**A table of volume per atom and degree of spin polarisation near the Fermi level for crystals of space group P4/mmm**

We report the volume per atom and degree of spin polarisation near the Fermi level of 10 crystals of space group P4/mmm, calculated at the PBEsol level with the unnamed plane-wave code.

<table>
<tr><th>crystal</th><th>volume per atom (Å³)</th><th>degree of spin polarisation (%)</th></tr>
<tr><td>Mn6AlNiC2</td><td>10.5</td><td>1.8</td></tr>
<tr><td>Co2Ni5Pt</td><td>11.1</td><td>76.4</td></tr>
<tr><td>CaCoO2</td><td>11.1</td><td>72.7</td></tr>
<tr><td>La2GaFeO6</td><td>11.3</td><td>65.1</td></tr>
<tr><td>La2AlRuO6</td><td>11.4</td><td>3.3</td></tr>
<tr><td>Fe4Co3Pt</td><td>11.7</td><td>68.6</td></tr>
<tr><td>Fe6CuPt</td><td>11.7</td><td>21.3</td></tr>
<tr><td>CoNi2PtRu4</td><td>12.5</td><td>7.3</td></tr>
<tr><td>Ti4NiCu5</td><td>13.4</td><td>7.6</td></tr>
<tr><td>VZn2Ge</td><td>13.7</td><td>44.9</td></tr>
</table>

Degrees of spin polarisation near the Fermi level range from 1.8 % for Mn6AlNiC2 to 76.4 % for Co2Ni5Pt. We see no systematic dependence of volume per atom on degree of spin polarisation near the Fermi level here. Crystals that contain cobalt (4 in total) have a mean degree of spin polarisation near the Fermi level of 56.2 %, against 24.0 % for the others.